## Table of Fermi velocity and density of states near the Fermi level for crystals of space group P4mm

All values in the table come from r2SCAN calculations in GPAW 26.7.0, and they cover the Fermi velocity and density of states near the Fermi level of 10 crystals of space group P4mm. These calculations start from structures that had already been relaxed with PBE.

| crystal | mean Fermi velocity (×10⁵ m/s) | DOS within 0.2 eV of the Fermi level (states/eV per atom) |
|---|---|---|
| CrFe2Ni | 3.5 | 0.687 |
| TiCoRuW | 3.9 | 0.574 |
| TiNbCoRu | 3.6 | 0.497 |
| Al2CuPt | 8.9 | 0.241 |
| Al2NiCu | 6.9 | 0.303 |
| TiTaCoRu | 3.5 | 0.480 |
| MnZnAlCu | 6.1 | 0.373 |
| TaNi2Si | 3.7 | 0.704 |
| TiCoAuMo | 2.8 | 0.954 |
| InCuO2 | 5.0 | 0.357 |

Where the Fermi velocity is higher, the density of states near the Fermi level tends to be lower. TaNi2Si doesn't follow this. Its Fermi velocity is higher than that of TiTaCoRu (3.7 ×10⁵ m/s against 3.5 ×10⁵ m/s), yet its density of states near the Fermi level, 0.704 states/eV per atom, is higher than the 0.480 states/eV per atom of TiTaCoRu. Averaged over the 4 crystals that contain copper, the density of states near the Fermi level comes to 0.319 states/eV per atom. For the rest it is 0.649 states/eV per atom.